The table below lists the surface energy, band gap and ionisation energy of 6 films that contain zinc, all calculated with PBE+D3(BJ) in SIESTA 5.4.2.

| crystal | crystal structure | film | surface energy (J/m²) | band gap (eV) | ionisation energy (eV) |
|---|---|---|---|---|---|
| ZnCdO2(11-20) | R3m | 10.1 Å | 1.0 | 0.8 | 5.53 |
| MgZnO2(10-10) | R-3m | 4.3 Å | 2.6 | 0.9 | 3.61 |
| ZnCdTe2(11-20) | R3m | 6.8 Å | 0.5 | 1.8 | 5.12 |
| ZnSe(10-10) | wurtzite | 10.3 Å | 0.6 | 1.9 | 5.71 |
| CdZnS2(11-20) | R3m | 6.0 Å | 0.6 | 2.2 | 5.94 |
| ZnHgSeS(11-20) | P3m1 | 4.1 Å | 0.4 | 2.4 | 6.10 |

The largest band gap in the table was found for ZnHgSeS(11-20) (2.4 eV), the smallest band gap for ZnCdO2(11-20) (0.8 eV). A higher ionisation energy tended to go with a larger band gap in this set. ZnCdO2(11-20) did not follow this tendency. Its ionisation energy was higher than that of MgZnO2(10-10) (5.53 eV against 3.61 eV), yet its band gap was smaller, at 0.8 eV against 0.9 eV.